Crystals of space group R3m compared by elastic constant C44 and maximum zone-centre phonon frequency without LO shift

For 8 crystals of space group R3m we tabulate the elastic constant C44 and maximum zone-centre phonon frequency without LO shift. These are computed results, obtained with PET-OMAD-S using UPET.

| crystal | C44 (GPa) | max. phonon at Γ, no LO shift (cm⁻¹) |
|---|---|---|
| Ti3VWC5 | 186 | 705.43 |
| AlIn4Sb5 | 19 | 306.32 |
| GeSn2C | 34 | 519.43 |
| Cd4Te2SeS | 13 | 264.35 |
| MgSnN2 | 45 | 660.14 |
| Be2Cd2HgTe5 | 16 | 479.81 |
| Zn7CdTe8 | 19 | 198.69 |
| ZnCdAsCl | 6 | 262.44 |

- As a general trend, a crystal with a higher maximum zone-centre phonon frequency without LO shift tends to have a higher elastic constant C44 too.
- Compare Cd4Te2SeS with Zn7CdTe8. The maximum zone-centre phonon frequency without LO shift is 264.35 cm⁻¹ for Cd4Te2SeS and 198.69 cm⁻¹ for Zn7CdTe8, so Cd4Te2SeS has the higher maximum zone-centre phonon frequency without LO shift, but its elastic constant C44 is lower: 13 GPa against 19 GPa.
- The mean maximum zone-centre phonon frequency without LO shift is 301.32 cm⁻¹ among the 4 crystals that contain cadmium and 547.83 cm⁻¹ among those that do not.
- The maximum zone-centre phonon frequency without LO shift ranges from 198.69 cm⁻¹ for Zn7CdTe8 up to 705.43 cm⁻¹ for Ti3VWC5.